### Computed densities of states near the Fermi level for crystals of space group P6_3/mmc

We calculated the densities of states near the Fermi level of 6 crystals of space group P6_3/mmc with RPBE, running the calculations in Elk 10.4.9. The table gathers the results. The structures used here were relaxed beforehand with PBEsol, another method. Unlike the other values, the mean atomic mass is simply worked out from the formula of each crystal.

<table>
<tr><th>crystal</th><th>mean atomic mass (u)</th><th>DOS within 0.2 eV of the Fermi level (states/eV per atom)</th></tr>
<tr><td>Mg</td><td>24.3</td><td>0.43</td></tr>
<tr><td>Ca</td><td>40.1</td><td>1.28</td></tr>
<tr><td>MoC</td><td>54.0</td><td>0.33</td></tr>
<tr><td>TaC</td><td>96.5</td><td>0.44</td></tr>
<tr><td>Ba</td><td>137.3</td><td>1.70</td></tr>
<tr><td>La</td><td>138.9</td><td>1.60</td></tr>
</table>

In this table, mean atomic mass and density of states near the Fermi level tend to move in the same direction, with a higher mean atomic mass in most cases pairing with a higher density of states near the Fermi level. Not every pair follows this rule. MoC has a higher mean atomic mass than Mg (54.0 u against 24.3 u), yet its density of states near the Fermi level is lower: 0.33 states/eV per atom against 0.43 states/eV per atom. Start by finding the ends of the range. Ba has the highest density of states near the Fermi level in the table, 1.70 states/eV per atom, and MoC has the lowest density of states near the Fermi level, 0.33 states/eV per atom.